For 9 crystals of three elements I calculated effective hole mass, volume per atom and effective electron mass with PBEsol. The runs were done in VASP, and the results are in the table.

```
crystal           hole mass (mₑ)  volume per atom (Å³)  electron mass (mₑ)
NaAuO2 (Cmcm)               2.01                  14.9                0.73
LuNbO4 (P2/c)               1.66                  11.7                2.09
SnSiO4 (P-4m2)              1.49                  10.6                0.23
SnPN3 (Amm2)                0.86                  13.8                0.51
TiSi3C4 (P-4m2)             0.65                  11.0                0.37
Zn5Te4Se (I-4)              0.19                  26.8                0.08
MgGeAs2 (Pna2_1)            0.17                  24.7                0.08
Al2InAs3 (I-4m2)            0.16                  24.6                0.07
Sr3PbSe4 (Pm-3m)            0.15                  29.6                0.16
```

Sorting by volume per atom roughly reverses the order by effective hole mass, with a larger volume per atom usually meaning a smaller effective hole mass. The tendency breaks for NaAuO2 and TiSi3C4. Although the volume per atom of NaAuO2 (14.9 Å³) is larger than that of TiSi3C4 (11.0 Å³), the effective hole mass of NaAuO2 (2.01 mₑ) is larger than that of TiSi3C4 (0.65 mₑ). Another case of this kind concerns Zn5Te4Se and Al2InAs3. Of the two, Zn5Te4Se has the larger volume per atom, 26.8 Å³ as opposed to 24.6 Å³, whereas its effective hole mass is larger: 0.19 mₑ against 0.16 mₑ for Al2InAs3. Volume per atom ranges from 10.6 Å³ for SnSiO4 to 29.6 Å³ for Sr3PbSe4.